Work function and surface energy for a set of films that contain silicon

Using GPAW 26.7.0 with PBEsol, work function and surface energy were computed for 9 films that contain silicon, and these values make up the table below.

```
crystal       crystal structure   film  work function (eV)  surface energy (J/m²)
TaSi2(0001)              P6_422  8.7 Å               4.246                    2.6
HfSi(10-10)           NiAs type  9.6 Å               4.508                    1.5
TiPtSi(010)                Pnma  3.8 Å               4.520                    2.4
TiSi2(001)                 Cmcm  8.9 Å               4.529                    1.8
ReSi(001)                 P2_13  7.1 Å               4.670                    2.7
NiPtSi2(100)             Pmn2_1  7.0 Å               4.928                    1.9
NiPtSi(110)        half-Heusler  5.8 Å               4.929                    1.7
Si4GeC(010)                  Cm  5.4 Å               5.080                    1.5
IrSi(100)                  Pnma  5.5 Å               5.244                    2.8
```

At the top of the range stands IrSi(100), with a work function of 5.244 eV. At the bottom stands TaSi2(0001), with 4.246 eV. Plotted against each other, surface energy and work function would show no clear trend in this table.